Computed minimum direct gap and formation energy for crystals of three elements

We ran PBE in ABINIT 10.8.3 on 13 crystals of three elements. What came out is the minimum direct gap and formation energy you see in the table. The mean atomic mass is here for reference. It's fixed by the formula, not computed.

| crystal | structure | minimum direct gap (eV) | formation energy (eV/atom) | mean atomic mass (u) |
|---|---|---|---|---|
| BNO2 | Pmm2 | 0.347 | −0.64 | 14 |
| AlGaO3 | R32 | 3.860 | −2.36 | 29 |
| AlBi3O6 | R3 | 2.539 | −1.48 | 75 |
| TiSiO4 | I-4 | 4.239 | −2.90 | 23 |
| YAl3N4 | Cmmm | 1.737 | −1.11 | 28 |
| Hf2GeO6 | C222 | 4.515 | −2.68 | 58 |
| CdHgS2 | P3m1 | 0.186 | −0.40 | 94 |
| Sr2HN | R-3m | 1.799 | −0.63 | 48 |
| Na2AuP | Cmcm | 0.351 | −0.49 | 68 |
| TaNbO5 | Pmc2_1 | 2.733 | −2.70 | 51 |
| SrHfO3 | P4mm | 4.102 | −3.30 | 63 |
| LiCuH2 | I-42d | 2.553 | −0.18 | 18 |
| LuGaO3 | C2/m | 2.973 | −2.55 | 59 |

Which crystal has the largest minimum direct gap? That's Hf2GeO6, at 4.515 eV. The smallest belongs to CdHgS2, at 0.186 eV. Now compare the formation energy with the minimum direct gap. A higher formation energy mostly comes with a smaller minimum direct gap. Here's an exception. The formation energy of LiCuH2, −0.18 eV/atom, is higher than the −0.64 eV/atom of BNO2. Even so, the minimum direct gap of LiCuH2 is larger: 2.553 eV, where BNO2 has 0.347 eV. Here's a pair worth a look. Formation energy: −2.68 eV/atom for Hf2GeO6, −2.70 eV/atom for TaNbO5. Close. Minimum direct gap: 4.515 eV and 2.733 eV. Not close.